The lattice parameter c, band gap and transverse speed of sound of 17 crystals of space group Cm that contain phosphorus were calculated with r2SCAN, using the unnamed code, and are collected in the table.

| crystal | c (Å) | band gap (eV) | transverse speed of sound (km/s) |
|---|---|---|---|
| In4SbAsP2 | 7.492 | 0.0 | 2.34 |
| Al3In3SbAs4P | 6.898 | 1.1 | 2.73 |
| Sc2AlBP4 | 7.487 | 0.3 | 2.96 |
| Ga4SbAsP2 | 6.950 | 0.5 | 3.12 |
| AlGaIn2P4 | 6.975 | 1.7 | 3.25 |
| AlIn2BP4 | 6.742 | 0.5 | 3.37 |
| AlInP2 | 6.969 | 1.9 | 3.38 |
| Al6SbAs4P | 6.648 | 1.9 | 3.42 |
| Al5Ga3As4P4 | 8.013 | 0.7 | 3.59 |
| Al4SbAsP2 | 6.979 | 1.1 | 3.66 |
| W2PN3 | 5.264 | 0.7 | 3.90 |
| CuAgSi4P6 | 6.547 | 0.0 | 3.90 |
| Al2B4Sb2As3P | 6.374 | 0.7 | 4.03 |
| AlB2SbAsP | 6.330 | 0.6 | 4.17 |
| Al2B4Sb2AsP3 | 6.288 | 0.7 | 4.39 |
| B4SbAsP2 | 5.864 | 0.8 | 5.39 |
| B6PN5 | 6.420 | 1.7 | 9.51 |

- The highest transverse speed of sound belongs to B6PN5 (9.51 km/s) and the lowest to In4SbAsP2 (2.34 km/s).
- Where the transverse speed of sound is higher, the lattice parameter c is mostly smaller.
- Al5Ga3As4P4 and Al3In3SbAs4P go against this: Al5Ga3As4P4 has the higher transverse speed of sound (3.59 km/s against 2.73 km/s), yet its lattice parameter c is larger (8.013 Å against 6.898 Å).